For 11 crystals of four elements, the Poisson's ratio, transverse speed of sound and bulk modulus were calculated with PET-MAD-S 1.6, using UPET, and are collected in the table below.

| crystal | structure | Poisson's ratio | transverse speed of sound (km/s) | bulk modulus (GPa) |
|---|---|---|---|---|
| YSc2InN4 | P2/m | 0.2212 | 4.561 | 176.3 |
| ZrTaNb2N4 | R3m | 0.3173 | 3.221 | 238.3 |
| Al4Bi2SbP | I-42m | 0.2618 | 2.462 | 53.5 |
| AgRu5WMo | Amm2 | 0.2991 | 2.983 | 248.7 |
| Ta3Nb3C2N | P3 | 0.3142 | 2.939 | 234.9 |
| InCuAgAu | P3m1 | 0.4019 | 1.319 | 94.8 |
| CdSnTeS | P4/mmm | 0.2833 | 2.100 | 53.2 |
| CdHg2SnTe4 | Pmmm | 0.3228 | 1.540 | 47.8 |
| Li2MoGeS6 | R-3 | 0.2784 | 2.910 | 57.5 |
| Ga3SbAsP | Cm | 0.2385 | 2.774 | 62.0 |
| Zn2BeSeS2 | Imm2 | 0.2644 | 3.162 | 75.0 |

With 248.7 GPa, the bulk modulus of AgRu5WMo is the highest in the table. The bulk modulus of CdHg2SnTe4, 47.8 GPa, is the lowest. As a tendency, a higher transverse speed of sound goes with a higher bulk modulus. A few crystals may depart from it. The trend does not hold for YSc2InN4 and AgRu5WMo. Although YSc2InN4 has the higher transverse speed of sound, 4.561 km/s compared with 2.983 km/s, its bulk modulus of 176.3 GPa is lower than that of AgRu5WMo, 248.7 GPa. The tendency is broken once more by Al4Bi2SbP and InCuAgAu. For Al4Bi2SbP we find a transverse speed of sound of 2.462 km/s, and for InCuAgAu one of 1.319 km/s, so Al4Bi2SbP has the higher transverse speed of sound. Its bulk modulus, however, is 53.5 GPa and therefore lower than the 94.8 GPa found for InCuAgAu. Ta3Nb3C2N and Li2MoGeS6 have nearly the same transverse speed of sound (2.939 km/s and 2.910 km/s), but clearly different values of bulk modulus: 234.9 GPa and 57.5 GPa.